All 6 crystals of space group Fddd in the table were run with PBE in SIESTA 5.4.2, and the columns give formation energy, lattice parameter a and density.

\begin{tabular}{lrrr}
\hline
crystal & formation energy (eV/atom) & a (Å) & density (g/cm³) \\
\hline
TaSi2 & -0.4527 & 4.801 & 8.9 \\
TiSi2 & -0.5652 & 4.817 & 4.0 \\
Na2SeO4 & -1.2554 & 6.200 & 3.0 \\
Cs2NaTaS4 & -1.4234 & 6.725 & 3.4 \\
Na2SO4 & -1.8569 & 5.932 & 2.6 \\
SiO2 & -2.5739 & 4.751 & 2.4 \\
\hline
\end{tabular}

Crystals with a higher density mostly have a higher formation energy as well, though not in every case. Not every crystal follows the trend. For Cs2NaTaS4 the density is 3.4 g/cm³, higher than the 3.0 g/cm³ of Na2SeO4, and still its formation energy (−1.4234 eV/atom) is lower than that of Na2SeO4 (−1.2554 eV/atom).